Below are density, band gap and elastic constant C13 for 7 crystals of the CdI2 type. The values come from vdW-DF-C09 calculations run in SIESTA.

```
crystal	density (g/cm³)	band gap (eV)	C13 (GPa)
PtTe2	10.0	0.0	43.7
TiS2	3.4	0.0	14.3
CdCl2	4.2	3.6	15.3
VS2	3.9	0.0	20.4
PtSe2	9.5	0.0	47.1
MgCl2	2.4	5.5	10.6
ZrS2	4.0	0.5	12.5
```

As a rule, where the density is higher, the elastic constant C13 is higher too. Against the trend, PtTe2 has a higher density than PtSe2, 10.0 g/cm³ against 9.5 g/cm³, and an elastic constant C13 that is lower, 43.7 GPa against 47.1 GPa. Averaged over the 3 crystals that contain sulfur, the elastic constant C13 comes to 15.7 GPa. Over the others it comes to 29.2 GPa.